Density and lattice parameter c of crystals of space group Pnnm: calculated values

Please find below the density and lattice parameter c of 7 crystals of space group Pnnm, which I calculated with LDA in VASP.

```
crystal  density (g/cm³)  c (Å)
WMoN2             13.107  2.816
FeSb2              8.741  3.102
CoSb2              8.701  3.342
PtSn2             10.716  3.387
CuS2               4.593  3.509
MnZnTe2            7.632  4.174
CaI2               4.300  4.462
```

In the table, WMoN2 has the highest density and CaI2 the lowest density, with values of 13.107 g/cm³ and 4.300 g/cm³ respectively. The density and the lattice parameter c tend to move in opposite directions: crystals with a higher density mostly show a smaller lattice parameter c. An exception can be seen in PtSn2, whose density (10.716 g/cm³) is higher than that of FeSb2 (8.741 g/cm³), while its lattice parameter c (3.387 Å) is larger than that of FeSb2 (3.102 Å).